Table of density and lattice parameter a for crystals with the diamond structure

The density and lattice parameter a of 8 crystals with the diamond structure are given in the table. All of them were obtained from calculations with PBEsol in VASP 6.6.1.

```
crystal  density (g/cm³)   a (Å)
Lu                   6.3  7.1853
Pb                   8.3  6.9065
Zn                   4.8  5.6652
Si                   2.3  5.4357
Cu                   5.9  5.2413
Be                   1.0  4.8778
F                    2.3  4.7606
B                    2.2  4.0339
```

The density ranges from 1.0 g/cm³ for Be up to 8.3 g/cm³ for Pb. On the whole, the lattice parameter a goes up with the density: where the density is higher, the lattice parameter a is mostly larger too. An example that does not fit is Pb, whose density of 8.3 g/cm³ is higher than the 6.3 g/cm³ of Lu, while its lattice parameter a, at 6.9065 Å, is smaller than the 7.1853 Å of Lu.